Table of maximum zone-centre phonon frequency without LO shift and lattice parameter a for crystals of space group P4mm that contain chlorine

For 6 crystals of space group P4mm that contain chlorine, the table reports the maximum zone-centre phonon frequency without LO shift and lattice parameter a as calculated with PBE+D3(BJ) in VASP 6.6.1.

| crystal | max. phonon at Γ, no LO shift (cm⁻¹) | a (Å) |
|---|---|---|
| Ag2ICl | 163.2 | 4.672 |
| Li2ICl | 355.2 | 4.611 |
| Au2ICl | 180.0 | 4.069 |
| Cu2ICl | 203.2 | 3.915 |
| Ca2H2BrCl | 1029.7 | 3.807 |
| LuScCl2O2 | 590.2 | 3.639 |

As a rule, the maximum zone-centre phonon frequency without LO shift is lower where the lattice parameter a is larger, with some exceptions. Against the trend, the maximum zone-centre phonon frequency without LO shift of Li2ICl is higher than that of Au2ICl, 355.2 cm⁻¹ against 180.0 cm⁻¹, although its lattice parameter a is larger, 4.611 Å against 4.069 Å. The lattice parameter a neither rises nor falls all the way along Cu2ICl 3.915 Å, Ag2ICl 4.672 Å, Au2ICl 4.069 Å, where a single element descends its group. At 4.672 Å, the lattice parameter a of Ag2ICl is the largest in the table. The smallest lattice parameter a belongs to LuScCl2O2, with 3.639 Å.